## A table of maximum atomic spin moment and work function for films with (110) faces

Below are the maximum atomic spin moment and work function of 12 films with (110) faces. None of these numbers comes from experiment. They were all calculated in the unnamed code at the r2SCAN level. Keep in mind where the structures come from. They were relaxed earlier with PBEsol.

```
crystal       crystal structure                    film  max. spin moment of an atom (μB)  work function (eV)
Ni3Pd(110)                 Pmmm                   8.3 Å                             0.940                 4.9
NiPd(110)                P4/mmm                   3.8 Å                             1.055                 5.0
TiAu(110)                  Pmma                   3.6 Å                             1.226                 4.0
CoPd(110)                  Pmmm                   8.5 Å                             2.163                 4.9
FeCoB(110)                 Fmmm                   3.6 Å                             2.694                 4.2
FeNi(110)                P4/mmm                   7.0 Å                             3.152                 4.6
AlFe2Rh(110)                  –  8 Å, Rh at the surface                             3.345                 4.6
MnFe2Co(110)             P4/mmm                   5.9 Å                             3.607                 4.8
LiMnPd2(110)            Heusler                   8.5 Å                             4.214                 4.0
EuO(110)              rock salt                   8.8 Å                             6.676                 2.5
GdS(110)              rock salt                   9.8 Å                             7.121                 3.1
GdCd(110)             CsCl type                   5.3 Å                             7.403                 3.4
```

Which crystal has the largest maximum atomic spin moment? It is GdCd(110), at 7.403 μB. The smallest belongs to Ni3Pd(110), at 0.940 μB. A rough rule holds in this set. A larger maximum atomic spin moment tends to come with a smaller work function. Treat it as a tendency only. Here is a case that breaks the rule. MnFe2Co(110) has a maximum atomic spin moment of 3.607 μB, TiAu(110) one of 1.226 μB. So the maximum atomic spin moment is larger for MnFe2Co(110). Its work function is 4.8 eV, though, and that is larger than 4.0 eV for TiAu(110). The mean maximum atomic spin moment is 1.716 μB for the 3 crystals that contain nickel. It is 4.272 μB for the others in the table.